**Computed formation energy and lattice parameter c of crystals of space group P6_322**

Below are the formation energy and lattice parameter c of 8 crystals of space group P6_322. None of these numbers are measured. They come from r2SCAN calculations done in GPAW.

\begin{tabular}{lrr}
\hline
crystal & formation energy (eV/atom) & c (Å) \\
\hline
Cu5Mo & 0.3091 & 8.5693 \\
NbAl5 & -0.2348 & 8.9659 \\
Cu5W & 0.3669 & 8.5977 \\
TaAl5 & -0.1881 & 8.9329 \\
Al5W & -0.1870 & 8.8358 \\
Al5Mo & -0.2747 & 8.8346 \\
TaCu5 & 0.1790 & 8.6622 \\
NbCu5 & 0.1752 & 8.6587 \\
\hline
\end{tabular}

If you compare formation energies and lattice parameters c, the crystals with the higher formation energies mostly have the smaller lattice parameters c. TaAl5 and Al5Mo are a case where the trend breaks. Although TaAl5 has the higher formation energy, at -0.1881 eV/atom versus -0.2747 eV/atom, its lattice parameter c is larger, at 8.9329 Å versus 8.8346 Å.